Crystals of space group P3m1 that contain sulfur: elastic constant C44 and elastic constant C13

The table below lists elastic constant C44 and elastic constant C13 for 16 crystals of space group P3m1 that contain sulfur. These are calculated values, obtained with PET-MAD-S 1.6+D3(BJ) using UPET. The average atomic mass is just a consequence of the composition, so it is not an output of the calculations.

```
crystal      C44 (GPa)  mean atomic mass (u)  C13 (GPa)
GeSnSe3S           8.8                  76.7         13
In8Te2Se5S         8.9                 100.0         12
Ge2SeS3            9.2                  53.4         11
Al3Ga5S8           9.4                  42.9         11
Sn2Se3S            9.4                  84.4         15
Ga3In5Se6S2        9.4                  82.6         11
Al8Se7S           11.7                  50.0         11
Cd6SeS5           11.8                  76.1         46
Zn2Cd4TeS5        15.4                  72.4         43
Zn4Hg4Te5S3       15.6                 112.4         36
Mg2TeS            16.1                  52.1         31
ZnHgS2            16.4                  82.5         48
MgZnHgS3          16.5                  64.4         45
Zn3CdS4           20.3                  54.6         48
BeCdSeS           22.3                  58.1         44
Be3CdSeS3         32.7                  39.3         41
```

If you compare elastic constants C13 and elastic constants C44, the crystals with the higher elastic constants C13 mostly also have the higher elastic constants C44. An example that does not fit is Cd6SeS5 against Be3CdSeS3: 46 GPa against 41 GPa in elastic constant C13, but 11.8 GPa against 32.7 GPa in elastic constant C44, so the elastic constant C44 of Cd6SeS5 is lower. The mean elastic constant C13 is 44 GPa for the 5 crystals that contain cadmium and 22 GPa for all the others.